Mean nearest-neighbour distance, density and band gap across a set of crystals that contain selenium

For 7 crystals that contain selenium the table gives mean nearest-neighbour distance, density and band gap. The numbers were calculated with HSE06, run in the unnamed code. Mean atomic mass is read off the composition, so it is not a result of the runs.

\begin{tabular}{lrrrr}
\hline
crystal & mean nearest-neighbour distance (Å) & density (g/cm³) & mean atomic mass (u) & band gap (eV) \\
\hline
Li2SeC2SN2 (Pm) & 1.4937 & 1.65 & 22 & 5.30 \\
Al2CuAsSe2 (I-4m2) & 2.4331 & 4.36 & 58 & 1.83 \\
InCuSeS (Pm) & 2.3988 & 5.19 & 72 & 0.92 \\
Cu3AsSe4 (P-43m) & 2.4109 & 5.59 & 73 & 0.00 \\
Ag2HgGeSe2S2 (Fmm2) & 2.3996 & 5.90 & 89 & 0.82 \\
Cu2HgSiSe3S (Cm) & 2.3046 & 5.91 & 78 & 1.15 \\
NiWSe4 (P2/c) & 2.4031 & 8.24 & 93 & 0.00 \\
\hline
\end{tabular}

Sort by mean atomic mass and the density mostly climbs along, though a few crystals step out of line. Compare Ag2HgGeSe2S2 and Cu2HgSiSe3S. The mean atomic mass of Ag2HgGeSe2S2 is higher (89 u against 78 u), but its density is lower (5.90 g/cm³ against 5.91 g/cm³). NiWSe4 has the highest density in the table, 8.24 g/cm³, while Li2SeC2SN2 has the lowest, 1.65 g/cm³.